**Density, volume per atom and effective electron mass of crystals that contain oxygen**

Below are 18 crystals that contain oxygen with their density, volume per atom and effective electron mass. All values were calculated in GPAW at the PW91 level.

\begin{tabular}{lrrrr}
\hline
crystal & structure & density (g/cm³) & volume per atom (Å³) & electron mass (mₑ) \\
\hline
TiSiO4 & Cmmm & 4.1 & 9.379 & 0.84 \\
TiO2 & fluorite & 4.7 & 9.390 & 0.77 \\
SrTiAl2O6 & R32 & 4.6 & 10.400 & 1.39 \\
Y2AlGaO6 & R-3 & 5.6 & 10.911 & 0.57 \\
HfO2 & fluorite & 10.6 & 10.986 & 0.86 \\
ZrO2 & fluorite & 6.2 & 11.036 & 0.81 \\
YGaO3 & R-3c & 6.0 & 11.428 & 0.51 \\
Y2ScAlO6 & P4/mmm & 5.0 & 11.478 & 0.50 \\
MgO & wurtzite & 2.8 & 12.134 & 0.35 \\
La2ScAlO6 & P4/mmm & 6.1 & 12.208 & 0.65 \\
ScTaGe2O6 & Fm-3m & 6.0 & 13.017 & 0.29 \\
NaTaO3 & R-3 & 6.3 & 13.311 & 2.24 \\
BaSnO3 & cubic perovskite & 7.0 & 14.488 & 0.14 \\
KNaTa2O6 & R3 & 5.9 & 14.527 & 2.93 \\
KTaO3 & R-3 & 5.7 & 15.665 & 2.80 \\
SiGeO4 & I-4 & 2.9 & 15.909 & 0.58 \\
SnSiO4 & I-4 & 3.2 & 18.456 & 0.62 \\
TiSiO4 & F-43m & 1.8 & 21.038 & 3.89 \\
\hline
\end{tabular}

TiSiO4 (F-43m) has the largest effective electron mass, at 3.89 mₑ. BaSnO3 has the smallest, at 0.14 mₑ. The volume per atom does not follow the effective electron mass in any obvious way across these crystals.

PW91 generally overestimates volumes a little. Densities are therefore slightly underestimated.